**Band gaps of crystals of four elements**

Here are 8 crystals of four elements with their band gaps. The values come from G0W0@PBEsol calculations run in VASP 6.6.1. Structures: relaxed earlier with PBEsol, then used as they were. Mean atomic mass is listed for reference. It follows from the formula.

| crystal | band gap (eV) | mean atomic mass (u) |
|---|---|---|
| AlGaB2P4 (P3m1) | 0.973 | 30.3 |
| AlGaSbAs (I2_12_12_1) | 1.226 | 73.3 |
| Al3SbAsP (Cm) | 1.468 | 51.4 |
| Ba2NiPtO6 (P3m1) | 2.230 | 62.4 |
| Ba2ZnWO6 (Fm-3m) | 4.481 | 62.0 |
| Ba2NbAlO6 (Fm-3m) | 4.630 | 49.1 |
| NaLiTa2O6 (R3) | 4.921 | 48.8 |
| Ba2TaAlO6 (Fm-3m) | 5.262 | 57.9 |

I don't see any clear relation between mean atomic mass and band gap in this table. 5 of the crystals contain oxygen. Their band gap averages 4.305 eV, while the others come to 1.222 eV. Ba2NiPtO6 and Ba2ZnWO6 are close in mean atomic mass, 62.4 u against 62.0 u. In band gap they sit well apart, 2.230 eV against 4.481 eV.